For 8 crystals that contain vanadium I ran HSE06 calculations in VASP. The table gives the resulting Fermi velocity and density of states near the Fermi level. I relaxed all crystal structures with r2SCAN before these calculations. The mean atomic mass is not a calculated result. It follows from the formula.

| crystal | structure | mean atomic mass (u) | mean Fermi velocity (×10⁵ m/s) | DOS within 0.2 eV of the Fermi level (states/eV per atom) |
|---|---|---|---|---|
| VAl | Cmmm | 39.0 | 5.5 | 0.35 |
| VSe | WC type | 65.0 | 6.1 | 0.53 |
| V2In | I4/mmm | 72.2 | 6.2 | 0.40 |
| VRu3 | Cu3Au type | 88.5 | 6.5 | 0.79 |
| VGa | P4/mmm | 60.3 | 6.6 | 0.36 |
| VW | Fd-3m | 117.4 | 6.8 | 0.71 |
| VMo | Cmmm | 73.4 | 7.0 | 0.66 |
| VGaSe2 | R-3m | 69.7 | 7.3 | 0.32 |

- Of all entries, VRu3 has the highest density of states near the Fermi level (0.79 states/eV per atom) and VGaSe2 the lowest (0.32 states/eV per atom).
- A higher density of states near the Fermi level tends to go with a higher mean atomic mass, though not in every case.
- One exception: VGa has a higher density of states near the Fermi level than VGaSe2, 0.36 states/eV per atom against 0.32 states/eV per atom, but its mean atomic mass is lower, 60.3 u against 69.7 u.